**Crystals of space group P-3m1: minimum optical phonon frequency, longitudinal speed of sound and bulk modulus**

The following minimum optical phonon frequency, longitudinal speed of sound and bulk modulus values were obtained from Quantum ESPRESSO calculations with PBEsol. The set comprised 12 crystals of space group P-3m1.

| crystal | min. optical phonon at Γ (cm⁻¹) | longitudinal speed of sound (km/s) | bulk modulus (GPa) |
|---|---|---|---|
| Sn3Te2S | 11.3 | 3.823 | 51.39 |
| YGaCu2O4 | 40.5 | 5.721 | 134.69 |
| ZnCd2F6 | 43.6 | 4.823 | 112.24 |
| Ba3SeS2 | 63.5 | 4.082 | 44.43 |
| CaMg2Sb2 | 78.0 | 4.475 | 42.69 |
| La2S3 | 79.8 | 4.319 | 61.59 |
| BaAl2C2 | 92.7 | 6.845 | 111.53 |
| AlGa2InO6 | 97.0 | 7.165 | 200.88 |
| SrAl2Si2 | 106.5 | 6.197 | 62.40 |
| SrAl2C2 | 144.0 | 8.142 | 121.56 |
| Zr2CN4 | 148.4 | 6.676 | 169.97 |
| CaAl2C2 | 201.6 | 9.584 | 130.43 |

The highest bulk modulus in the table belonged to AlGa2InO6, at 200.88 GPa, and the lowest to CaMg2Sb2, at 42.69 GPa. In most cases, the crystals with the higher bulk modulus also showed the higher longitudinal speed of sound. The trend did not hold for YGaCu2O4 compared with BaAl2C2. Although YGaCu2O4 had the higher bulk modulus (134.69 GPa versus 111.53 GPa), its longitudinal speed of sound (5.721 km/s) was lower than that of BaAl2C2 (6.845 km/s). Comparing Zr2CN4 with SrAl2C2 gave one more exception. For Zr2CN4, the bulk modulus was higher (169.97 GPa as opposed to 121.56 GPa), whereas the longitudinal speed of sound was lower (6.676 km/s as opposed to 8.142 km/s).